The 8 crystals of space group Amm2 that contain sulfur in the table come with their density, mean nearest-neighbour distance and minimum direct gap. These are r2SCAN results from VASP 6.6.1. The mean atomic mass follows directly from each formula.

\begin{tabular}{lrrrr}
\hline
crystal & density (g/cm³) & mean nearest-neighbour distance (Å) & minimum direct gap (eV) & mean atomic mass (u) \\
\hline
Li5PS4Cl2 & 1.99 & 2.2190 & 3.3 & 22.1 \\
K5PS4Cl2 & 1.92 & 2.6576 & 3.2 & 35.5 \\
AlAgS2 & 3.91 & 2.3015 & 0.6 & 49.7 \\
NaLiTa2S6 & 3.21 & 2.3407 & 1.9 & 58.4 \\
Ta3VS10 & 3.91 & 2.2333 & 0.6 & 65.3 \\
In5PS4Cl2 & 3.93 & 2.5692 & 1.2 & 67.0 \\
KScPb2S6 & 3.67 & 2.4470 & 0.9 & 69.1 \\
ZnHg3S4 & 6.78 & 2.4537 & 0.3 & 99.4 \\
\hline
\end{tabular}

In this table, the minimum direct gap tends to drop as the density rises. An example against the trend: In5PS4Cl2 has a density of 3.93 g/cm³, AlAgS2 one of 3.91 g/cm³. The minimum direct gap of In5PS4Cl2 is 1.2 eV, which is larger than 0.6 eV for AlAgS2. The minimum direct gap ranges from 0.3 eV for ZnHg3S4 to 3.3 eV for Li5PS4Cl2.

These results say nothing about whether each crystal can actually be made. Some are known only from calculations.